**Computed band gaps for crystals that contain silicon**

For 10 crystals that contain silicon, we calculated the band gaps with PBEsol in CP2K 2026.2, and the results are collected in the table below. For the geometries, we relied on an earlier relaxation with PBE. The column of mean atomic masses follows from the composition alone and required no calculation.

```
crystal     structure  mean atomic mass (u)  band gap (eV)
VCo2MoSi2       P-4m2                 53.49            0.0
WSiC2          P6_3mc                 58.99            0.0
NiPtSiGe       P2_1/m                 88.62            0.0
V12Si2GeSn       Fm-3                 53.68            0.0
Ta3SiGe5           C2                103.79            0.0
Li3SiC2          Imm2                 12.15            1.1
ZnNiSi2O6        C2/c                 27.62            1.4
CaNiSi2O6        C2/c                 25.09            1.5
SiGeO4             Cc                 27.45            4.2
SiO2               Cc                 20.03            6.8
```

For the 4 entries that contain oxygen, the mean band gap is 3.5 eV, against 0.2 eV for the others. With few exceptions, the mean atomic mass is lower where the band gap is larger. For SiGeO4 and Li3SiC2, the trend does not hold: the band gap is 4.2 eV for SiGeO4 and 1.1 eV for Li3SiC2, whereas the mean atomic mass is 27.45 u and 12.15 u, respectively, so the mean atomic mass of SiGeO4 is higher.